### Net spin moment per atom and volume per atom across a set of crystals of three elements

The table lists 14 crystals of three elements together with their net spin moment per atom and volume per atom, as calculated with PBE in the unnamed code.

```
crystal	structure	net moment per atom (μB)	volume per atom (Å³)
MnFe2Co	P2/m	2.006	11.4
Mn3Fe4Pt	P4/mmm	1.842	12.1
CrCuAs	P-62m	1.295	15.2
Zr3Mn3Bi2	R32	0.761	19.9
RbErO2	R-3m	0.750	17.3
Al3FeCo	Cm	0.433	12.8
TaAl2Co3	Pmma	0.314	12.8
K3MoCl6	Fm-3m	0.300	31.6
TiVO4	Cm	0.167	11.8
TiVO4	P2_1/c	0.167	10.3
CaMn2Sb2	P-3m1	0.000	25.7
MgMnSe2	Fd-3m	0.000	20.5
MnIn2O4	spinel	0.000	13.6
VFeO4	I-4m2	0.000	11.1
```

Knowing the volume per atom of a crystal in this table tells us little about its net spin moment per atom.